## Band gaps for a set of crystals of space group P4/mmm that contain oxygen

For 6 crystals of space group P4/mmm that contain oxygen, the table gives the band gaps as calculated with PW91. The calculations were run in FLEUR. The crystal structures were relaxed beforehand with a different method, PBEsol. The mean atomic mass in the table is not a result of the calculations. It follows directly from the formula.

| crystal | mean atomic mass (u) | band gap (eV) |
|---|---|---|
| ZrSnPb2O6 | 72.03 | 2.422 |
| TiSnPb2O6 | 67.70 | 1.858 |
| HfSnPb2O6 | 80.76 | 2.515 |
| CaNb2PbO6 | 52.91 | 0.000 |
| Mg2ZnCdO4 | 36.30 | 0.283 |
| ReTcO6 | 47.40 | 0.000 |

Crystals with a higher mean atomic mass mostly have a larger band gap as well. Compare CaNb2PbO6 and Mg2ZnCdO4: the mean atomic mass is higher for CaNb2PbO6 (52.91 u, against 36.30 u), but the band gap is smaller (0.000 eV, against 0.283 eV). The band gap rises steadily along the series TiSnPb2O6 1.858 eV, ZrSnPb2O6 2.422 eV, HfSnPb2O6 2.515 eV, in which one element descends its group of the periodic table.